Calculated band gap, volume per atom, density and formation energy of crystals that contain calcium

Below are 10 crystals that contain calcium with their band gap, volume per atom, density and formation energy, each calculated with r2SCAN+D3(BJ) using VASP.

| crystal | structure | band gap (eV) | volume per atom (Å³) | density (g/cm³) | formation energy (eV/atom) |
|---|---|---|---|---|---|
| CaAs2O6 | P-31m | 4.47 | 11.402 | 4.626 | −2.0250 |
| Cs2CaH2Cl2 | P4/mmm | 4.25 | 30.969 | 2.902 | −1.4977 |
| CaSb2O6 | P-31m | 3.62 | 13.218 | 5.298 | −2.1819 |
| CaH2 | fluorite | 0.53 | 12.994 | 1.793 | −0.6709 |
| Ca4CI4 | I4/mmm | 0.31 | 29.163 | 4.302 | −1.2755 |
| CaGe2 | CdI2 type | 0.00 | 22.651 | 4.529 | −0.5507 |
| Ca3Ag3AsP2 | P-6 | 0.00 | 19.942 | 5.373 | −0.8996 |
| CaHg2SnO5 | P3m1 | 0.00 | 13.167 | 8.967 | −1.1963 |
| Ca3Ag3BiP2 | P-6 | 0.00 | 21.568 | 6.115 | −0.7652 |
| Ca2N | R-3m | 0.00 | 23.558 | 2.212 | −0.9509 |

Averaged over the 3 crystals that contain oxygen, the band gap is 2.70 eV. For the rest of the table it is 0.73 eV. As a rule, the band gap is smaller where the formation energy is higher, with some exceptions. The trend does not hold for CaH2 and CaHg2SnO5. With −0.6709 eV/atom against −1.1963 eV/atom, CaH2 has the higher formation energy, and still its band gap, at 0.53 eV, is larger than that of CaHg2SnO5, at 0.00 eV.